A table of band gap, volume per atom and density for crystals that contain oxygen

The table lists the band gap, volume per atom and density of 10 crystals that contain oxygen, calculated with PBEsol in the unnamed plane-wave code. The mean atomic mass is taken from the formula, so it is not an output of the calculations.

```
crystal,band gap (eV),volume per atom (Å³),mean atomic mass (u),density (g/cm³)
CO2 (C2/c),5.48,6.9,15,3.5
Mg2ZnO3 (P6_3/mmc),2.10,11.1,27,4.0
ZrNbO4 (C2/m),0.00,13.2,41,5.2
ScNbO4 (P-4m2),1.85,10.4,34,5.4
ZnGa2SiO6 (P4/mmm),0.00,9.9,33,5.5
FeTeO4 (Cmmm),0.00,11.5,41,6.0
Zr4TiO10 (Immm),1.88,10.5,38,6.0
CuPb2TeO6 (I4/m),0.29,12.9,70,9.0
TaVCO (P-6m2),0.00,11.5,65,9.4
Ta3WO8 (C2/m),0.00,11.5,71,10.3
```

The mean atomic mass and the band gap tend to move in opposite directions: a higher mean atomic mass usually goes with a smaller band gap. Compared with ZnGa2SiO6, CuPb2TeO6 has a higher mean atomic mass (70 u against 33 u) but a larger band gap (0.29 eV against 0.00 eV), which runs against the trend.